Calculations with PBEsol in Quantum ESPRESSO 7.5 supplied the density, formation energy and volume per atom shown here for 10 crystals of space group Pm. Mean atomic mass is not a calculated result but follows from the chemical formula.

| crystal | density (g/cm³) | mean atomic mass (u) | formation energy (eV/atom) | volume per atom (Å³) |
|---|---|---|---|---|
| Sr6Ca5La3 | 3.1 | 81.6 | 0.115 | 43.5 |
| In2Ag5Au2Pd | 12.0 | 126.9 | -0.036 | 17.5 |
| AlGa4In3Sb8 | 5.5 | 101.5 | -0.077 | 30.7 |
| Zr2Ta3NbSn2 | 11.4 | 132.0 | -0.159 | 19.2 |
| Al3GaSb2As2 | 4.4 | 68.0 | -0.249 | 25.7 |
| AlInPBr | 4.3 | 63.2 | -0.270 | 24.7 |
| TiNiIr2Si4 | 9.1 | 75.4 | -0.462 | 13.7 |
| NiPtSi2 | 9.6 | 77.5 | -0.647 | 13.4 |
| Ti2NbWO8 | 6.4 | 41.7 | -2.696 | 10.9 |
| TaNbO5 | 6.1 | 50.6 | -2.805 | 13.7 |

Among all entries, Sr6Ca5La3 shows the highest formation energy (0.115 eV/atom) and TaNbO5 the lowest (-2.805 eV/atom). Sorting by formation energy shows a tendency: the higher the formation energy, the larger the volume per atom, with some departures. Consider In2Ag5Au2Pd and Al3GaSb2As2. Although the formation energy of In2Ag5Au2Pd is higher (-0.036 eV/atom against -0.249 eV/atom), its volume per atom is smaller: 17.5 Å³ against 25.7 Å³.